The following table reports the defect formation energy, outward shift of the neighbours, maximum shift of a host atom and density of states near the Fermi level of 7 point defects in crystals that contain tantalum. All values were computed at the PBEsol level with VASP 6.6.1.

```
crystal    crystal structure                                               defect  defect formation energy (eV)  mean outward shift of neighbours (Å)  max. shift of a host atom (Å)  DOS within 0.4 eV of the Fermi level (states/eV per atom)
TaNbC2                 P-6m2                  Nb-on-Ta antisite, cell of 32 atoms                          0.00                                   0.0                           0.01                                                        0.4
TaWN2                  P-6m2                         Ta vacancy, cell of 35 atoms                          0.02                                   0.1                           0.09                                                        0.3
TiTaSi4                 F222          Si vacancy (14-fold site), cell of 35 atoms                          2.51                                   0.0                           0.15                                                        0.3
TiTa2NbC4                R3m    Nb-on-Ta antisite (site 1 of 2), cell of 32 atoms                          0.09                                   0.0                           0.01                                                        0.3
Ta2AlCu                 Pmmm                  Ta-on-Cu antisite, cell of 32 atoms                          0.22                                   0.0                           0.04                                                        0.6
TaW2CN2                 P3m1            W vacancy (next to 6 N), cell of 23 atoms                          0.51                                   0.1                           0.12                                                        0.3
Ta2NbC3                P-3m1  C vacancy (next to 3 Nb and 3 Ta), cell of 23 atoms                          0.58                                   0.0                           0.04                                                        0.4
```

The defect formation energy tends to be higher where the maximum shift of a host atom is larger, although the trend is not strict. An exception is the Ta vacancy in TaWN2: its maximum shift of a host atom (0.09 Å) is larger than that of the Ta-on-Cu antisite in Ta2AlCu (0.04 Å), yet its defect formation energy (0.02 eV) is lower than that of the Ta-on-Cu antisite in Ta2AlCu (0.22 eV). The defect formation energy is highest for the Si vacancy in TiTaSi4 (2.51 eV) and lowest for the Nb-on-Ta antisite in TaNbC2 (0.00 eV).

Only neutral defects are treated, and their energies are referenced to the pure elements, with which atoms are exchanged.